## Crystals that contain antimony: maximum zone-centre phonon frequency without LO shift and Poisson's ratio

In this exercise we work with 9 crystals that contain antimony, whose maximum zone-centre phonon frequency without LO shift and Poisson's ratio were computed at the PBEsol level in VASP.

```
crystal      structure  max. phonon at Γ, no LO shift (cm⁻¹)  Poisson's ratio
Sb4Te5Se          C2/m                                 172.4            0.240
AlGa2In3Sb6       C222                                 299.4            0.280
Ga3In2Sb5         Imm2                                 213.3            0.270
PdSb         NiAs type                                 204.8            0.370
GaIn2Sb2As        P3m1                                 211.1            0.295
InPd2Sb          P-6m2                                 215.8            0.386
K4BeSb2           R-3m                                 712.1            0.329
Ca3Sb2           P-3m1                                 188.2            0.301
Al8SbAs7            Pm                                 369.8            0.276
```

The maximum zone-centre phonon frequency without LO shift ranges from 172.4 cm⁻¹ for Sb4Te5Se up to 712.1 cm⁻¹ for K4BeSb2. Plotted against each other, maximum zone-centre phonon frequency without LO shift and Poisson's ratio would show no clear trend in this table.